# Results for crystals that contain ruthenium: densities

For 13 crystals that contain ruthenium, densities were calculated with WC using SIESTA. The results are given below. The column for mean atomic mass is derived from the composition alone.

```
crystal	structure	mean atomic mass (u)	density (g/cm³)
RuB4	Pnnm	28.9	5.8
Co4RuSi10	C2/m	41.2	5.2
NbRuO4	Cmmm	43.0	6.4
NaCu3Ru2S6	C2/m	50.7	4.4
TiFeRuBiO6	R3	51.0	7.4
Al2NiRu	Heusler	53.4	7.0
TiAlNiRu	P4mm	58.7	7.4
Al3GaRu2	C2	58.8	7.0
TiRuSi	Pnma	59.0	6.9
NiRuSiGe	P2_1	65.1	8.5
TaRuGePbO6	F-43m	65.8	8.8
RuPbO3	R3m	71.3	9.6
RuTeSe	P2_13	102.5	8.4
```

On the whole, mean atomic mass follows density. Entries with a higher density mostly show a higher mean atomic mass. The tendency does not hold for TiFeRuBiO6 compared with TiRuSi. Although the density of TiFeRuBiO6 is higher (7.4 g/cm³ against 6.9 g/cm³), its mean atomic mass, 51.0 u, is lower than the 59.0 u of TiRuSi. The lower density of TiRuSi, relative to TiFeRuBiO6, is explained by volume alone. Its atoms occupy 14.284 Å³ each against 11.489 Å³, which more than compensates for their higher mass. Density ranges from 4.4 g/cm³ for NaCu3Ru2S6 to 9.6 g/cm³ for RuPbO3.